We calculate the minimum direct gaps of 8 crystals that contain strontium with PBE+rVV10L, running VASP 6.6.1, and collect the results in this table. The calculations start from structures already relaxed with PBE. The mean atomic mass does not come from the calculations. It follows directly from the formula.

| crystal | minimum direct gap (eV) | mean atomic mass (u) |
|---|---|---|
| BaSrHf2O6 (Pmm2) | 3.90 | 68 |
| SrSnO3 (P4/mbm) | 1.98 | 51 |
| Ba2SrTi2SnO9 (Cmmm) | 2.34 | 48 |
| SrClF (P4/nmm) | 5.87 | 47 |
| Sr2TiSnO6 (Amm2) | 3.13 | 44 |
| Ba2SrTi3O9 (P4/mmm) | 1.96 | 43 |
| Sr2NbAlO6 (P4/mmm) | 1.11 | 39 |
| BaSrH4 (P4/mmm) | 0.90 | 38 |

A higher mean atomic mass generally goes with a larger minimum direct gap in this table. SrSnO3 breaks the pattern relative to SrClF. Its mean atomic mass is higher (51 u against 47 u), while its minimum direct gap is smaller (1.98 eV against 5.87 eV). At 5.87 eV, the minimum direct gap of SrClF is the largest in the table. BaSrH4 sits at the other end with 0.90 eV.